### Lattice parameter a and minimum direct gap of crystals with the cubic perovskite structure that contain oxygen

For 10 crystals with the cubic perovskite structure that contain oxygen we computed the lattice parameter a and minimum direct gap with r2SCAN in GPAW 26.7.0, and the results are collected in the table. Unlike the other columns, the mean atomic mass needs no calculation. It follows from the formula.

| crystal | a (Å) | mean atomic mass (u) | minimum direct gap (eV) |
|---|---|---|---|
| BaCeO3 | 4.4528 | 65.1 | 2.691 |
| HfGeO3 | 4.0813 | 59.8 | 2.151 |
| CsNbO3 | 4.1165 | 54.8 | 1.718 |
| ZrSnO3 | 4.1402 | 51.6 | 2.100 |
| NaTaO3 | 3.9454 | 50.4 | 3.582 |
| SrZrO3 | 4.1413 | 45.4 | 4.232 |
| CaZrO3 | 4.1037 | 35.9 | 4.239 |
| TiGeO3 | 3.8582 | 33.7 | 2.462 |
| MgZrO3 | 4.0745 | 32.7 | 1.849 |
| CaTiO3 | 3.8599 | 27.2 | 2.817 |

The largest lattice parameter a belongs to BaCeO3 (4.4528 Å), the smallest lattice parameter a to TiGeO3 (3.8582 Å). The lattice parameter a and the mean atomic mass broadly move together here. Where the lattice parameter a is larger, the mean atomic mass is mostly higher too.

The tendency does not hold for SrZrO3 and HfGeO3. The lattice parameter a of SrZrO3 is larger, 4.1413 Å compared with 4.0813 Å, but its mean atomic mass, 45.4 u, is lower than that of HfGeO3, 59.8 u. CaZrO3 and NaTaO3 do not follow the tendency either. With 4.1037 Å for CaZrO3 and 3.9454 Å for NaTaO3, the lattice parameter a is larger for CaZrO3, while the mean atomic mass is lower for CaZrO3, at 35.9 u against 50.4 u. For HfGeO3 the lattice parameter a is 4.0813 Å, for MgZrO3 it is 4.0745 Å, almost the same. Their mean atomic mass, on the other hand, is 59.8 u and 32.7 u.